Table of longitudinal speed of sound and shear modulus for crystals that contain zinc

8 crystals that contain zinc listed. Their longitudinal speed of sound and shear modulus were calculated with PET-MAD-S 1.6, run in UPET.

```
crystal,longitudinal speed of sound (km/s),shear modulus (GPa)
ZnCdHgTe3 (P1),3.14,16
Zn2Cd2Te3Se (R3m),3.48,18
NaZn3Al (P6/mmm),4.15,18
ZnHgTeS (R3m),3.42,19
ZnHgSe2 (P6_3mc),3.40,19
ZrZn3 (Fm-3m),4.07,25
Zn3Al3SbAs2Se3 (Cm),4.73,33
CaZn2Cu3 (Cmmm),4.56,38
```

Shear modulus runs from 16 GPa for ZnCdHgTe3 up to 38 GPa for CaZn2Cu3. Sorting by longitudinal speed of sound roughly sorts by shear modulus too. A higher longitudinal speed of sound mostly goes with a higher shear modulus.

Zn2Cd2Te3Se and ZnHgSe2 go against this. Longitudinal speed of sound: 3.48 km/s for Zn2Cd2Te3Se, 3.40 km/s for ZnHgSe2. Shear modulus: 18 GPa for Zn2Cd2Te3Se, 19 GPa for ZnHgSe2. So Zn2Cd2Te3Se has the higher longitudinal speed of sound but the lower shear modulus. A further exception is NaZn3Al versus ZnHgTeS. NaZn3Al has longitudinal speed of sound 4.15 km/s and shear modulus 18 GPa. ZnHgTeS has longitudinal speed of sound 3.42 km/s and shear modulus 19 GPa. The higher longitudinal speed of sound goes with the lower shear modulus here too. Of these crystals, 3 contain tellurium. Their shear moduli average 18 GPa, against 27 GPa for the others.